# Calculated effective hole mass and band gap for crystals of three elements

We calculated the effective hole mass and band gap of 12 crystals of three elements with LDA, using CP2K 2026.2. The results are summarized in the table. All geometries had been relaxed with rev-vdW-DF2 prior to the calculations reported here.

| crystal | structure | hole mass (mₑ) | band gap (eV) |
|---|---|---|---|
| GeSnO2 | Aem2 | 1.05 | 1.4 |
| Al3B5P8 | Pmm2 | 0.46 | 0.6 |
| B2SbN3 | P-3m1 | 0.58 | 0.4 |
| Sc2Ge2Te5 | P-3m1 | 0.64 | 0.6 |
| Pb3P2O8 | R-3m | 1.76 | 3.0 |
| MoTeSe | P6_3mc | 1.02 | 0.6 |
| Sn2SeS | Pmn2_1 | 0.24 | 0.5 |
| AlBN2 | Pmma | 1.77 | 2.4 |
| Mo4Te7Se | Pm | 1.50 | 0.6 |
| ZnSn3O4 | P4mm | 0.91 | 1.2 |
| GeSn3O4 | Cm | 0.95 | 1.3 |
| Ge4Se3S | Pmc2_1 | 0.35 | 0.7 |

On the whole, the effective hole mass and the band gap rise together: a larger effective hole mass mostly goes with a larger band gap. The trend does not hold for Mo4Te7Se and ZnSn3O4. Although Mo4Te7Se has a larger effective hole mass (1.50 mₑ versus 0.91 mₑ), its band gap is smaller, at 0.6 eV compared with 1.2 eV. The effective hole mass ranges from 0.24 mₑ for Sn2SeS to 1.77 mₑ for AlBN2.